The elastic constant C44 and longitudinal speed of sound of crystals that contain phosphorus

For 9 crystals that contain phosphorus we list here the elastic constant C44 and longitudinal speed of sound, which were obtained from calculations with PET-OMAD-S+D3(BJ), carried out in UPET 0.3.1. The mean atomic mass is listed alongside the calculated values, although it follows simply from the composition given by the formula.

| crystal | structure | C44 (GPa) | mean atomic mass (u) | longitudinal speed of sound (km/s) |
|---|---|---|---|---|
| AlB3P4 | P-4m2 | 84 | 23 | 9.35 |
| B5SbAs2P2 | I-4m2 | 125 | 39 | 7.63 |
| Al5InP6 | P3m1 | 34 | 36 | 6.86 |
| Al2AsP | P3m1 | 31 | 40 | 6.50 |
| AlGa2P3 | I-4m2 | 58 | 43 | 6.28 |
| Al3SbP2 | P3m1 | 31 | 44 | 5.97 |
| GaP | zinc blende | 60 | 50 | 5.82 |
| Ga2AsP | P-4m2 | 53 | 61 | 5.11 |
| AsPTe2Se | R3m | 33 | 88 | 3.76 |

The longitudinal speeds of sound range from 3.76 km/s for AsPTe2Se up to 9.35 km/s for AlB3P4. Comparing the longitudinal speed of sound with the mean atomic mass, one finds that a higher longitudinal speed of sound goes with a lower mean atomic mass in most of the table.

A departure from this tendency is seen for B5SbAs2P2 and Al5InP6. Of the two, B5SbAs2P2 has the higher longitudinal speed of sound, 7.63 km/s compared with 6.86 km/s, whereas its mean atomic mass, 39 u, is higher than the 36 u of Al5InP6. A mean longitudinal speed of sound of 6.99 km/s is found for the 5 crystals that contain aluminium, and of 5.58 km/s for the rest.